**Sheets that contain oxygen and their mean nearest-neighbour distance, electron affinity, band gap and ionisation energy**

The following table gives the mean nearest-neighbour distance, electron affinity, band gap and ionisation energy of 8 sheets that contain oxygen, as calculated with PBEsol in Quantum ESPRESSO.

```
crystal                     form  mean nearest-neighbour distance (Å)  electron affinity (eV)  band gap (eV)  ionisation energy (eV)
Bi2S2O              single layer                                2.395                   3.451          1.872                   5.323
GeSiO3              single layer                                1.818                   1.568          4.344                   5.912
W2MoO6              single layer                                2.021                   5.216          1.224                   6.439
GeO                 single layer                                2.070                   3.475          2.131                   5.606
HfSnO3              single layer                                2.096                   2.033          3.481                   5.514
PdSeO3              single layer                                1.785                   4.149          1.183                   5.332
Cs2O                single layer                                2.809                   1.039          0.910                   1.949
Tl2O     turned 180°, Tl over Tl                                2.517                   4.289          0.361                   4.650
```

The largest band gap in the table was found for GeSiO3 (4.344 eV), the smallest for Tl2O (0.361 eV). In most cases, a larger band gap was accompanied by a higher ionisation energy. A comparison of HfSnO3 and W2MoO6 gave a contrary result: HfSnO3 had a larger band gap (3.481 eV, against 1.224 eV for W2MoO6), but its ionisation energy was lower (5.514 eV, against 6.439 eV).